# Minimum direct gap and ionisation energy in a set of films with (110) faces

The following table covers 20 films with (110) faces. Their minimum direct gap and ionisation energy are not measured values but results of r2SCAN calculations that I carried out with GPAW.

| crystal | crystal structure | film | minimum direct gap (eV) | ionisation energy (eV) |
|---|---|---|---|---|
| ZnO(110) | zinc blende | 11.3 Å | 1.47 | 6.1 |
| BSb(110) | zinc blende | 3.7 Å | 1.94 | 5.0 |
| AlSb(110) | zinc blende | 10.9 Å | 1.47 | 5.1 |
| InSb(110) | zinc blende | 11.5 Å | 0.89 | 4.8 |
| CuInS2(110) | I-42d | 7.8 Å | 0.95 | 5.2 |
| InCuSe2(110) | I-42d | 8.1 Å | 0.89 | 5.2 |
| SiC(110) | zinc blende | 9.2 Å, H-capped | 2.43 | 5.3 |
| SnC(110) | zinc blende | 3.6 Å, H-capped | 3.71 | 5.1 |
| InAs(110) | zinc blende | 10.8 Å | 0.95 | 5.1 |
| CuSi2N3(110) | Cmc2_1 | 9.5 Å | 2.38 | 4.6 |
| HgS(110) | zinc blende | 10.4 Å | 0.81 | 5.8 |
| HfSnS4(110) | Imma | 10.4 Å | 1.43 | 6.5 |
| Zn2CdS3(110) | Cmc2_1 | 5.8 Å | 2.77 | 6.3 |
| AgGaS2(110) | I-42d | 8.2 Å | 2.23 | 6.2 |
| BN(110) | zinc blende | 3.8 Å | 1.30 | 6.5 |
| CdO(110) | zinc blende | 10.8 Å | 0.64 | 5.8 |
| MgPb2Te2Se(110) | I4mm | 12.6 Å | 1.62 | 4.6 |
| Na2PtH6(110) | Fm-3m | 10.2 Å | 4.08 | 6.5 |
| CaC2(110) | I4/mmm | 13.5 Å | 2.01 | 5.2 |
| SiO2(110) | rutile | 14.8 Å | 4.84 | 8.2 |

Across this set, the minimum direct gap gives no reliable indication of the ionisation energy. Of the crystals in the table, 3 contain oxygen. Their mean ionisation energy is 6.7 eV, compared with 5.5 eV for the remaining ones.